Crystals of space group I4/mmm: calculated minimum direct gaps

Using PBE0@PBE as implemented in GPAW, we computed the minimum direct gaps of 15 crystals of space group I4/mmm. The table below summarizes these values. The crystal structures used here had been relaxed beforehand with a different method, PBEsol. No calculation is needed for the mean atomic mass, which follows from the formula of each crystal.

| crystal | minimum direct gap (eV) | mean atomic mass (u) |
|---|---|---|
| Na2HgO2 | 4.0 | 55.7 |
| Li2Ta2PbO7 | 5.4 | 57.9 |
| Bi2SeO2 | 2.9 | 105.8 |
| K2CdCl2F2 | 6.9 | 42.8 |
| Cs2HgO2 | 4.5 | 99.7 |
| Bi2SO2 | 2.9 | 96.4 |
| BaO2 | 4.7 | 56.4 |
| Ag3BrCl2 | 4.8 | 79.1 |
| Ba2HfO4 | 5.9 | 73.9 |
| Mg2CdO3 | 4.8 | 34.8 |
| Ta2O5 | 4.1 | 63.1 |
| Mg3ZnO4 | 6.1 | 25.3 |
| Ba2PbO4 | 3.8 | 78.0 |
| K3BrCl2 | 6.8 | 44.7 |
| Pb3SeS2 | 1.1 | 127.4 |

Of all the entries, K2CdCl2F2 reaches the largest minimum direct gap, 6.9 eV, whereas Pb3SeS2 shows the smallest, 1.1 eV. As a rule, though not without exceptions, a higher mean atomic mass goes along with a smaller minimum direct gap in this set. The trend does not hold for Ag3BrCl2 and Na2HgO2. Although the mean atomic mass of Ag3BrCl2, 79.1 u, is higher than that of Na2HgO2, 55.7 u, its minimum direct gap is larger, at 4.8 eV against 4.0 eV. For the 3 crystals that contain chlorine, the mean minimum direct gap comes to 6.2 eV, against 4.2 eV for all others.